Computed formation energy and shear modulus of selected crystals of space group Pmn2_1

Listed here are 9 crystals of space group Pmn2_1 together with their formation energy and shear modulus, each obtained from a PET-MAD-S 1.6 calculation in UPET 0.3.1.

| crystal | formation energy (eV/atom) | shear modulus (GPa) |
|---|---|---|
| ZrPtSi2 | -0.76 | 66.38 |
| RuWCN | 0.06 | 59.97 |
| ZrHfSiGe | -0.84 | 75.81 |
| In3AsP2 | -0.37 | 28.03 |
| IrBiS | -0.31 | 73.82 |
| IrSbS | -0.57 | 78.84 |
| HfTiN | -1.40 | 113.39 |
| PtIrSi2 | -0.76 | 101.72 |
| IrAsS | -0.68 | 93.23 |

The shear modulus and the formation energy tend to move in opposite directions: a higher shear modulus usually comes with a lower formation energy. Not every pair follows the pattern. For IrSbS and ZrPtSi2, the shear moduli are 78.84 GPa and 66.38 GPa, so IrSbS has the higher shear modulus, yet the formation energies are -0.57 eV/atom and -0.76 eV/atom, and the formation energy of IrSbS is the higher one.

The series IrAsS -0.68 eV/atom, IrSbS -0.57 eV/atom, IrBiS -0.31 eV/atom replaces one element by the next heavier one in its group, and the formation energy increases each time. Of all entries, HfTiN has the lowest formation energy at -1.40 eV/atom, and RuWCN the highest at 0.06 eV/atom.